Volume per atom and elastic constant C11 of crystals of three elements

The table below holds 14 crystals of three elements. Its columns give the volume per atom and elastic constant C11. The values come from calculations with PBE in the unnamed plane-wave code.

```
crystal	structure	volume per atom (Å³)	C11 (GPa)
Si14GeC	P-42m	19.082	163.36
MgZn3O4	P3m1	12.294	188.80
Sn3Te2S	P-3m1	30.039	77.91
ZrSiO4	P-42_1m	10.440	278.13
PdPtSi	P-62m	14.710	265.54
TaFeSb	half-Heusler	17.594	326.22
Al2MoO6	P4_2/mnm	9.864	286.96
MgGa2P2	R-3m	19.772	132.57
CaMgGe	half-Heusler	26.122	92.33
TaPO5	P4/nmm	12.294	335.27
Cd3Sb2P4	P-43m	27.081	70.36
CaAg4Bi2	R-3m	23.831	93.30
SrWO4	I4_1/amd	17.427	112.49
InAlN2	R-3m	10.714	380.29
```

A larger volume per atom usually means a lower elastic constant C11 in this table. The link is a tendency, not an exact one. An exception appears with TaFeSb and MgZn3O4. Of the two, TaFeSb has the larger volume per atom: 17.594 Å³ versus 12.294 Å³. Its elastic constant C11, however, is higher: 326.22 GPa versus 188.80 GPa. TaPO5 and ZrSiO4 give another counterexample. Here TaPO5 has a larger volume per atom than ZrSiO4, at 12.294 Å³ versus 10.440 Å³. But the elastic constant C11 of TaPO5 is higher, at 335.27 GPa versus 278.13 GPa. The largest volume per atom in the table is that of Sn3Te2S. The smallest is that of Al2MoO6.